This table holds calculated elastic constant C11, maximum zone-centre phonon frequency without LO shift, mean nearest-neighbour distance and transverse speed of sound for 13 crystals of space group I-4. The method was MACE-MPA-0, and the program was MACE 0.3.16.

```json
[
  {"crystal": "HfSi4C5", "C11 (GPa)": 282.12, "max. phonon at Γ, no LO shift (cm⁻¹)": 671.59, "mean nearest-neighbour distance (Å)": 1.933, "transverse speed of sound (km/s)": 4.05},
  {"crystal": "LiAgB2O4", "C11 (GPa)": 301.46, "max. phonon at Γ, no LO shift (cm⁻¹)": 939.80, "mean nearest-neighbour distance (Å)": 1.701, "transverse speed of sound (km/s)": 4.00},
  {"crystal": "ScAl2InN4", "C11 (GPa)": 211.60, "max. phonon at Γ, no LO shift (cm⁻¹)": 659.42, "mean nearest-neighbour distance (Å)": 1.967, "transverse speed of sound (km/s)": 3.91},
  {"crystal": "ZrHfGe2O8", "C11 (GPa)": 388.64, "max. phonon at Γ, no LO shift (cm⁻¹)": 728.91, "mean nearest-neighbour distance (Å)": 1.856, "transverse speed of sound (km/s)": 3.59},
  {"crystal": "AlGa4P5", "C11 (GPa)": 130.91, "max. phonon at Γ, no LO shift (cm⁻¹)": 414.46, "mean nearest-neighbour distance (Å)": 2.383, "transverse speed of sound (km/s)": 3.38},
  {"crystal": "BPS4", "C11 (GPa)": 67.66, "max. phonon at Γ, no LO shift (cm⁻¹)": 579.39, "mean nearest-neighbour distance (Å)": 1.959, "transverse speed of sound (km/s)": 3.00},
  {"crystal": "MgZn4S5", "C11 (GPa)": 96.71, "max. phonon at Γ, no LO shift (cm⁻¹)": 328.32, "mean nearest-neighbour distance (Å)": 2.369, "transverse speed of sound (km/s)": 2.77},
  {"crystal": "AlAgSiS4", "C11 (GPa)": 58.87, "max. phonon at Γ, no LO shift (cm⁻¹)": 488.35, "mean nearest-neighbour distance (Å)": 2.223, "transverse speed of sound (km/s)": 2.40},
  {"crystal": "AlAg2BS4", "C11 (GPa)": 104.21, "max. phonon at Γ, no LO shift (cm⁻¹)": 540.44, "mean nearest-neighbour distance (Å)": 2.149, "transverse speed of sound (km/s)": 2.33},
  {"crystal": "HfZn4SiO8", "C11 (GPa)": 119.91, "max. phonon at Γ, no LO shift (cm⁻¹)": 791.74, "mean nearest-neighbour distance (Å)": 1.851, "transverse speed of sound (km/s)": 2.25},
  {"crystal": "CdCuAgSiS4", "C11 (GPa)": 83.92, "max. phonon at Γ, no LO shift (cm⁻¹)": 459.10, "mean nearest-neighbour distance (Å)": 2.285, "transverse speed of sound (km/s)": 2.14},
  {"crystal": "BeAg2PbSe4", "C11 (GPa)": 58.33, "max. phonon at Γ, no LO shift (cm⁻¹)": 466.30, "mean nearest-neighbour distance (Å)": 2.403, "transverse speed of sound (km/s)": 1.41},
  {"crystal": "Be2GeSnBi4", "C11 (GPa)": 55.17, "max. phonon at Γ, no LO shift (cm⁻¹)": 415.75, "mean nearest-neighbour distance (Å)": 2.603, "transverse speed of sound (km/s)": 1.31}
]
```

The transverse speed of sound is highest for HfSi4C5 and lowest for Be2GeSnBi4. The two values are 4.05 km/s and 1.31 km/s. A higher transverse speed of sound usually goes with a higher elastic constant C11 in this table. BPS4 goes against this. Its transverse speed of sound is higher than that of HfZn4SiO8 (3.00 km/s against 2.25 km/s). Yet its elastic constant C11 is lower (67.66 GPa against 119.91 GPa).